**Crystals that contain tin: minimum optical phonon frequency, maximum zone-centre phonon frequency without LO shift, refractive index and volume per atom**

Below are 6 crystals that contain tin with their minimum optical phonon frequency, maximum zone-centre phonon frequency without LO shift, refractive index and volume per atom. All values were calculated with PBE using VASP 6.6.1.

```
crystal,structure,min. optical phonon at Γ (cm⁻¹),"max. phonon at Γ, no LO shift (cm⁻¹)",long-wavelength refractive index,volume per atom (Å³)
SnO2,P3_121,94,753.2,1.911,18.34
SnF2,P4_12_12,39,407.6,1.792,19.41
Sr2ZrSnO6,I4/m,-83,750.8,2.084,13.98
SnTeO4,Cmmm,-84,628.9,2.667,13.76
TiSnO4,Cmmm,-140,735.0,2.420,11.65
Sr2TiSnO6,Pmm2,-155,731.4,2.201,13.18
```

As a rule, a larger volume per atom goes with a higher minimum optical phonon frequency, though not in every case. The tendency fails for SnF2 and SnO2. Although SnF2 has the larger volume per atom (19.41 Å³ against 18.34 Å³), its minimum optical phonon frequency is lower (39 cm⁻¹ against 94 cm⁻¹). Of all entries, SnF2 has the largest volume per atom, at 19.41 Å³, and TiSnO4 the smallest, at 11.65 Å³. Negative entries in the phonon table denote imaginary frequencies. An imaginary frequency shows that the structure is not stable in this form.